For 9 films with (10-11) faces, I ran r2SCAN calculations in VASP 6.6.1 and collected the mean nearest-neighbour distance and ionisation energy in the table below.

| crystal | crystal structure | film | mean nearest-neighbour distance (Å) | ionisation energy (eV) |
|---|---|---|---|---|
| B(10-11) | R-3m | 4.0 Å | 1.68 | 5.3 |
| La2SO2(10-11) | P-3m1 | 6.2 Å | 2.46 | 5.0 |
| La2O3(10-11) | P-3m1 | 8.9 Å | 2.29 | 2.4 |
| GeSb2Te2Se2(10-11) | R-3m | 10.6 Å | 2.71 | 4.6 |
| BeF2(10-11) | P6_222 | 10.0 Å | 1.50 | 9.3 |
| MgAl2C2(10-11) | P-3m1 | 7.9 Å | 2.07 | 3.6 |
| TiO2(10-11) | P6_222 | 3.9 Å | 1.87 | 7.8 |
| CaZn2P2(10-11) | P-3m1 | 9.2 Å | 2.46 | 5.1 |
| GaSiO3(10-11) | P-31m | 10.1 Å | 1.76 | 7.2 |

The extremes of the mean nearest-neighbour distance are GeSb2Te2Se2(10-11) at 2.71 Å and BeF2(10-11) at 1.50 Å. The mean nearest-neighbour distance and the ionisation energy tend to move in opposite directions in this table. The trend breaks for CaZn2P2(10-11) and MgAl2C2(10-11). Although CaZn2P2(10-11) has the larger mean nearest-neighbour distance of the two (2.46 Å and 2.07 Å), its ionisation energy is higher, at 5.1 eV against 3.6 eV. The comparison of GeSb2Te2Se2(10-11) with La2O3(10-11) likewise goes against the trend. The mean nearest-neighbour distance of GeSb2Te2Se2(10-11) is larger (2.71 Å vs. 2.29 Å), yet the ionisation energy of GeSb2Te2Se2(10-11) is higher (4.6 eV vs. 2.4 eV).